### Crystals that contain beryllium, calculated shear modulus, mean nearest-neighbour distance and band gap

For 15 crystals that contain beryllium we calculated the shear modulus, mean nearest-neighbour distance and band gap with r2SCAN in VASP 6.6.1. The values are set out in the following table.

| crystal | structure | shear modulus (GPa) | mean nearest-neighbour distance (Å) | band gap (eV) |
|---|---|---|---|---|
| BeTeO4 | I-4 | 18 | 1.66 | 3.5 |
| BeAg2SnS4 | I-42m | 22 | 2.28 | 0.8 |
| Be2Cd3Se4S | I-4m2 | 23 | 2.44 | 1.5 |
| MnBeSe2 | P-4m2 | 28 | 2.34 | 1.2 |
| BeMoO4 | F-43m | 29 | 1.64 | 4.4 |
| BeCu3S4 | P-43m | 33 | 2.15 | 0.0 |
| BeSnSb2 | I-42d | 34 | 2.56 | 0.3 |
| BeSO4 | I-4 | 36 | 1.49 | 7.9 |
| Be2SiSnSb3As | P1 | 41 | 2.40 | 0.3 |
| BeCdGe2As4 | I-4 | 42 | 2.37 | 0.6 |
| Be4CdSe3S2 | I-4m2 | 43 | 2.23 | 2.6 |
| BeSnP2 | I-42d | 55 | 2.28 | 1.2 |
| BeSe | zinc blende | 56 | 2.24 | 3.1 |
| BeNi | CsCl type | 105 | 2.24 | 0.0 |
| Be2C | antifluorite | 239 | 1.87 | 1.5 |

The highest shear modulus belongs to Be2C (239 GPa) and the lowest to BeTeO4 (18 GPa). No clear trend links band gap with shear modulus across these crystals.